The following table covers 6 aluminium-doped crystals that contain nitrogen. It shows their calculated gap between filled and empty levels, distance to the site's neighbours, change in volume per atom and substitution energy, obtained with PBEsol in Quantum ESPRESSO 7.5.

| crystal | crystal structure | defect | gap between filled and empty levels (eV) | mean distance to neighbours (Å) | change in volume (%) | substitution energy (eV) |
|---|---|---|---|---|---|---|
| Ga2InN3 | P6_3mc | Al-doped, cell of 36 atoms | 0.648 | 1.9329 | −0.4 | −1.65 |
| YSc2N3 | Immm | Al-doped, cell of 30 atoms | 0.026 | 2.2345 | −1.2 | 2.59 |
| SiGe5N8 | Pm | Al-doped, cell of 28 atoms | 0.000 | 1.8425 | 0.3 | −1.03 |
| Ge3N4 | I-43d | Al-doped, cell of 28 atoms | 0.000 | 1.8650 | 0.3 | −1.26 |
| Sr2ZnN2 | I4/mmm | Al-doped, cell of 25 atoms | 0.000 | 1.7718 | 0.5 | −0.31 |
| ZnSiN2 | R3m | Al-doped, cell of 28 atoms | 0.000 | 1.7953 | 0.4 | −0.60 |

For most crystals here, the change in volume per atom and the distance to the site's neighbours change in opposite directions. A larger change in volume per atom usually comes with a smaller distance to the site's neighbours. For the distance to the site's neighbours, the two ends of the range are Al-doped YSc2N3 and Al-doped Sr2ZnN2. Al-doped YSc2N3 sits at the top with 2.2345 Å, and Al-doped Sr2ZnN2 sits at the bottom with 1.7718 Å.